# Calculated mean nearest-neighbour distance and density for crystals of two elements

In this exercise we look at 16 crystals of two elements. Their mean nearest-neighbour distance and density were calculated with PET-OMat-S, using UPET, and are listed in the table. The mean atomic mass is not a result of the calculations. It follows directly from the formula.

| crystal | structure | mean atomic mass (u) | mean nearest-neighbour distance (Å) | density (g/cm³) |
|---|---|---|---|---|
| LiIr3 | Imm2 | 146 | 2.610 | 17.47 |
| Pd2Pt | I4/mmm | 136 | 2.787 | 14.71 |
| CrW | Cmmm | 118 | 2.606 | 13.89 |
| TaZn2 | Cmmm | 104 | 2.765 | 11.03 |
| Si3Pb2 | C2/m | 100 | 2.503 | 5.98 |
| La2Ni3 | Cmce | 91 | 2.680 | 7.84 |
| CoGe3 | P4_2/mnm | 69 | 2.345 | 6.65 |
| Si3Ge13 | Cm | 64 | 2.455 | 4.61 |
| Co2Cu | I4/mmm | 60 | 2.447 | 8.98 |
| Co9Cu | Amm2 | 59 | 2.473 | 9.04 |
| MnCo2 | CdI2 type | 58 | 2.423 | 9.35 |
| Al5Ag3 | Amm2 | 57 | 2.729 | 5.64 |
| FeNi | Cmmm | 57 | 2.500 | 8.46 |
| Al3Co4 | I4/mmm | 45 | 2.454 | 6.16 |
| V2N | I4_1/amd | 39 | 1.944 | 5.87 |
| LiO | P-62m | 11 | 1.780 | 2.26 |

In most cases, a crystal with a higher density also has a higher mean atomic mass. MnCo2 goes against this tendency. Its density is higher than that of Si3Pb2 (9.35 g/cm³ against 5.98 g/cm³), yet its mean atomic mass, 58 u, is lower than the 100 u of Si3Pb2. The volume per atom of Si3Pb2 is 27.71 Å³, compared with 10.22 Å³ for MnCo2. That is why Si3Pb2 ends up less dense even with its heavier atoms, because density is mean atomic mass divided by volume per atom. The density ranges from 2.26 g/cm³ for LiO to 17.47 g/cm³ for LiIr3.